### Computed minimum direct gap and electron affinity of films that contain thallium

Each row is one of 7 films that contain thallium, and the columns give the minimum direct gap and electron affinity. The numbers are calculated, using r2SCAN as implemented in VASP 6.6.1. Before any of this, the structures had already been relaxed with PBE.

```
crystal,crystal structure,film,minimum direct gap (eV),electron affinity (eV)
TlAs(110),zinc blende,9.0 Å,0.39,4.5
TlSbTe2(11-20),R-3m,11.2 Å,0.32,4.3
TiTl2As2S6(10-10),P-3,11.4 Å,1.24,3.9
CsTl2I3(110),–,"10 Å, Tl at the surface",2.49,3.7
TlAgTe(010),Pnma,9.9 Å,1.53,3.4
ScTlS2(11-20),P6_3/mmc,5.7 Å,1.74,2.9
Cs2RbTlI4(11-20),–,"11 Å, Tl at the surface",3.97,1.7
```

The electron affinity spans from 1.7 eV for Cs2RbTlI4(11-20) up to 4.5 eV for TlAs(110). In general, a larger electron affinity comes with a smaller minimum direct gap in this table, with some exceptions. TlAs(110) and TlSbTe2(11-20) go against the trend. TlAs(110) has the larger electron affinity of the two (4.5 eV versus 4.3 eV), but its minimum direct gap of 0.39 eV is larger than the 0.32 eV we get for TlSbTe2(11-20).